Calculations with rigid-ion Morse in LAMMPS were carried out for 13 crystals that contain oxygen, and the resulting mean nearest-neighbour distances are collected below. Unlike the other values, the mean atomic mass was not calculated but taken from the formula.

```
crystal             mean nearest-neighbour distance (Å)  mean atomic mass (u)
BaCa3O4 (C2/m)                                     2.40                    40
SrZn3O4 (R-3m)                                     2.17                    43
CaSnO3 (Amm2)                                      2.13                    41
Sr3Ti2SnO9 (P-3m1)                                 2.13                    41
ZnO (rock salt)                                    2.08                    41
CaSc2SnO6 (R3)                                     2.08                    34
CaFe2O4 (Cmcm)                                     2.02                    31
SnO2 (Pbcn)                                        2.02                    50
Mg3ZnO4 (Pmm2)                                     2.01                    25
TiZn2GeO6 (R3)                                     1.90                    35
ZrGe3O8 (Pm)                                       1.80                    36
Li4Mg2SiGeO8 (Pm)                                  1.78                    19
CaTiSiO5 (C2/c)                                    1.76                    25
```

The largest mean nearest-neighbour distance in the table is found for BaCa3O4 (2.40 Å), the smallest for CaTiSiO5 (1.76 Å). On the whole, the mean nearest-neighbour distance is larger where the mean atomic mass is higher, although the tendency is not strict. One departure from this is found for SnO2 compared with BaCa3O4. The mean atomic mass is higher for SnO2 (50 u against 40 u), but the mean nearest-neighbour distance is smaller (2.02 Å against 2.40 Å).